## Table of volume per atom and density for crystals of space group I4/mcm that contain boron

The table lists the volume per atom and density of 9 crystals of space group I4/mcm that contain boron, as calculated with PBE in VASP. The mean atomic mass was obtained from the formula, not from the calculations.

| crystal | volume per atom (Å³) | mean atomic mass (u) | density (g/cm³) |
|---|---|---|---|
| BAs | 13.85 | 42.9 | 5.1 |
| Pr2B | 24.64 | 97.5 | 6.6 |
| Tl2B | 22.46 | 139.9 | 10.3 |
| Li2B | 10.89 | 8.2 | 1.3 |
| ZrB2 | 12.35 | 37.6 | 5.1 |
| Ti2B | 12.69 | 35.5 | 4.6 |
| W2B | 12.45 | 126.2 | 16.8 |
| BP2 | 11.61 | 24.3 | 3.5 |
| BSe | 16.58 | 44.9 | 4.5 |

The largest volume per atom in the table is found for Pr2B (24.64 Å³), the smallest for Li2B (10.89 Å³). Crystals with a higher mean atomic mass mostly have a larger volume per atom as well. Not all crystals follow this pattern. For W2B, the mean atomic mass is 126.2 u and thus higher than the 42.9 u of BAs, while the volume per atom of W2B (12.45 Å³) is smaller than that of BAs (13.85 Å³).